Formation energy and volume per atom of crystals that contain thulium

Given below are formation energy and volume per atom of 14 crystals that contain thulium, as calculated with PBE using VASP 6.6.1. No calculation was needed for the mean atomic mass, which follows directly from the formula.

| crystal | formation energy (eV/atom) | volume per atom (Å³) | mean atomic mass (u) |
|---|---|---|---|
| TmNi4As2 (P4_2/mnm) | -0.62 | 13.93 | 79.1 |
| Pr4TmFe10As10 (I4/m) | -0.62 | 16.62 | 81.6 |
| TmFeNiSi3 (I4/mmm) | -0.62 | 14.94 | 61.3 |
| TmAlGa2Ni2 (P6/mmm) | -0.60 | 15.59 | 75.5 |
| SmTm2Ga4Ni4 (Immm) | -0.56 | 17.14 | 91.1 |
| TmVRh (Pnma) | -0.41 | 18.69 | 107.6 |
| Tm2Ga9Fe2Co (Cmcm) | -0.39 | 15.80 | 81.1 |
| Tm3Mn3Sb4 (Fdd2) | -0.36 | 23.08 | 115.9 |
| Pr3Tm2Cd4Ni2 (Pbam) | -0.36 | 24.36 | 120.7 |
| TmCo12B6 (R-3m) | -0.35 | 9.83 | 49.5 |
| TmMn2Al10 (Cmcm) | -0.29 | 15.87 | 42.2 |
| TmFeBi3 (Pbcm) | -0.16 | 25.60 | 170.3 |
| TmFe10Re2 (Immm) | -0.05 | 13.00 | 84.6 |
| TmCo9Sn4 (I4/mcm) | -0.02 | 15.08 | 83.9 |

- Where the volume per atom is larger, the mean atomic mass is usually higher as well.
- Compare TmMn2Al10 (volume per atom 15.87 Å³, mean atomic mass 42.2 u) with TmFe10Re2 (volume per atom 13.00 Å³, mean atomic mass 84.6 u). TmMn2Al10 has the larger volume per atom, yet the lower mean atomic mass.
- The volume per atom ranges from 9.83 Å³ for TmCo12B6 to 25.60 Å³ for TmFeBi3.
- The 3 crystals that contain cobalt have a mean volume per atom of 13.57 Å³, the others a mean of 18.07 Å³.